### Computed maximum atomic spin moments of selected crystals of space group R3m

The table below lists the maximum atomic spin moments of 14 crystals of space group R3m, calculated with PBEsol in Quantum ESPRESSO. Each crystal structure was first relaxed with PBE, and the calculations were then performed on the relaxed structures. Note the mean atomic mass column: it comes straight from the formula rather than from the calculations.

```
crystal     max. spin moment of an atom (μB)  mean atomic mass (u)
CrCdTe2                                 3.60                104.90
Ni2PdPt                                 0.85                104.72
MnZnTe2                                 4.30                 93.88
FeCoNiPt                                2.81                 92.14
TaNb3Co8                                0.36                 77.59
ZrRuPb2O6                               1.06                 70.27
ZrRuSnPbO6                              1.04                 61.42
FeCo2Ni                                 2.48                 58.10
LiFe6SiGe3                              1.88                 53.45
ZrRuSn2O6                               1.03                 52.57
CdCoO2                                  2.40                 50.84
GaInCuO4                                0.62                 44.58
NbCrCN                                  1.76                 42.73
Mn2SbAsO6                               3.27                 40.26
```

The largest maximum atomic spin moment here is that of MnZnTe2, 4.30 μB, and the smallest is found for TaNb3Co8, 0.36 μB. In this table there is no clear relation between the maximum atomic spin moment and the mean atomic mass.